Minimum direct gap and electron affinity across a set of films that contain phosphorus

The table below lists the calculated minimum direct gap and electron affinity of 12 films that contain phosphorus, obtained with MS2 in GPAW. The structures used here come from a prior relaxation with PBEsol.

| crystal | crystal structure | film | minimum direct gap (eV) | electron affinity (eV) |
|---|---|---|---|---|
| K4ZnAsP(11-20) | R3m | 11.3 Å | 0.828 | 2.0 |
| GaP(110) | zinc blende | 5.8 Å | 0.942 | 5.1 |
| Ga2PN(11-20) | R3m | 7.0 Å | 1.319 | 4.2 |
| Ga3SbAsP(11-20) | P3m1 | 8.1 Å | 1.385 | 4.1 |
| Al4GaP5(100) | I-4 | 13.0 Å | 1.426 | 4.7 |
| Ga3InP4(010) | Cm | 9.8 Å | 1.596 | 4.3 |
| AlGaAsP(010) | Pmc2_1 | 20.4 Å | 1.605 | 4.1 |
| Ga2AsP(110) | – | 8 Å, P at the surface | 1.730 | 4.1 |
| Al2GaP3(11-20) | P3m1 | 7.7 Å | 1.780 | 4.3 |
| Ga3AsP2(100) | I-4m2 | 7.8 Å | 1.865 | 4.1 |
| GaAlP2(11-20) | R3m | 11.6 Å | 1.917 | 4.4 |
| GaIn3As2P2(010) | Cm | 4.2 Å | 2.086 | 3.6 |

The largest minimum direct gap in the table belongs to GaIn3As2P2(010) (2.086 eV), and the smallest to K4ZnAsP(11-20) (0.828 eV). We find no consistent pattern linking the electron affinity to the minimum direct gap in this table.